**Calculated density, minimum direct gap and volume per atom of crystals of two elements**

We calculated the density, minimum direct gap and volume per atom of 7 crystals of two elements with HSE12. The calculations were run in the unnamed plane-wave code. The results are in the table. The mean atomic mass is fixed by the formula. The calculations do not change it.

```
crystal  structure  mean atomic mass (u)  density (g/cm³)  minimum direct gap (eV)  volume per atom (Å³)
CaO      rock salt                    28             3.39                     6.26                13.736
TeO3          R-3c                    44             6.38                     3.61                11.421
Y2O3         P-3m1                    45             5.60                     6.58                13.392
Y2S3         P-3m1                    55             3.90                     3.34                23.310
Y2Se3        P-3m1                    83             5.13                     2.55                26.828
Ga2Te5        I4/m                   111             5.68                     1.91                32.457
PbSe     rock salt                   143             8.10                     0.93                29.319
```

Crystals with a higher mean atomic mass mostly have a smaller minimum direct gap. This is a trend, not a strict rule. Y2O3 and CaO go against this trend. The mean atomic mass of Y2O3 is higher (45 u against 28 u). But its minimum direct gap is larger (6.58 eV against 6.26 eV).

We split the table into two groups. The 3 crystals that contain oxygen have a mean minimum direct gap of 5.48 eV. The others average 2.18 eV. In the series Y2O3 6.58 eV, Y2S3 3.34 eV, Y2Se3 2.55 eV, one element moves down its group. The minimum direct gap goes down every time.